Calculations with PBEsol in the unnamed code give the electron–phonon coupling constant, shear modulus, longitudinal speed of sound and Poisson's ratio of 9 crystals that contain tungsten, collected in the table below.

| crystal | electron–phonon coupling λ | shear modulus (GPa) | longitudinal speed of sound (km/s) | Poisson's ratio |
|---|---|---|---|---|
| VWC2 (P-3m1) | 0.72 | 222 | 7.64 | 0.235 |
| HfNb2WN4 (P-6m2) | 0.55 | 182 | 6.96 | 0.269 |
| WMoC (Pmn2_1) | 0.65 | 174 | 6.56 | 0.278 |
| TaWMo4 (Cmmm) | 0.28 | 125 | 5.81 | 0.304 |
| Al5RhW2 (P4/mmm) | 0.62 | 76 | 5.67 | 0.308 |
| IrW (Pmma) | 0.43 | 205 | 5.48 | 0.262 |
| TiCuW (P4/nmm) | 0.26 | 92 | 5.30 | 0.298 |
| NbW (Cmmm) | 0.27 | 88 | 5.14 | 0.343 |
| TaNbW2 (Cmm2) | 0.35 | 94 | 4.84 | 0.335 |

Where the Poisson's ratio is higher, the shear modulus is mostly lower. TaWMo4 and TiCuW go against this tendency. TaWMo4 has the higher Poisson's ratio (0.304 against 0.298), yet its shear modulus is higher than that of TiCuW: 125 GPa compared with 92 GPa. On average, the Poisson's ratio comes to 0.316 for the 3 crystals that contain niobium, and to 0.281 for the rest.